Crystals that contain aluminium: band gaps

For 12 crystals that contain aluminium, the band gaps were calculated with HSEsol in VASP 6.6.1. The results are listed in the table below. The structures were not relaxed with the method used here but were obtained earlier with PBE. The mean atomic masses are determined by the formulas, not by the calculations.

| crystal | structure | mean atomic mass (u) | band gap (eV) |
|---|---|---|---|
| AlB5N6 | R3 | 13.8 | 6.441 |
| AlGa2N3 | P3m1 | 34.7 | 3.391 |
| AlIn2BiP2 | P3m1 | 87.9 | 0.000 |
| AlInAsP | P3m1 | 61.9 | 1.346 |
| La2ScAlO6 | R-3 | 44.6 | 6.126 |
| MgAlGaO4 | R3m | 26.4 | 4.352 |
| Sc2AlN3 | I4/mmm | 26.5 | 1.278 |
| Al2SbAs | P-4m2 | 62.7 | 1.788 |
| SrHfAl2O6 | Imm2 | 41.6 | 5.513 |
| AlGa4P5 | I-4m2 | 46.1 | 2.216 |
| AlB2P3 | P3m1 | 23.6 | 0.836 |
| Al2PN | P-4m2 | 24.7 | 0.000 |

Knowing the band gap of a crystal in this table does not allow a useful estimate of its mean atomic mass. Of the crystals in the table, 3 contain oxygen. Their mean band gap is 5.330 eV, against 1.922 eV for the remaining crystals.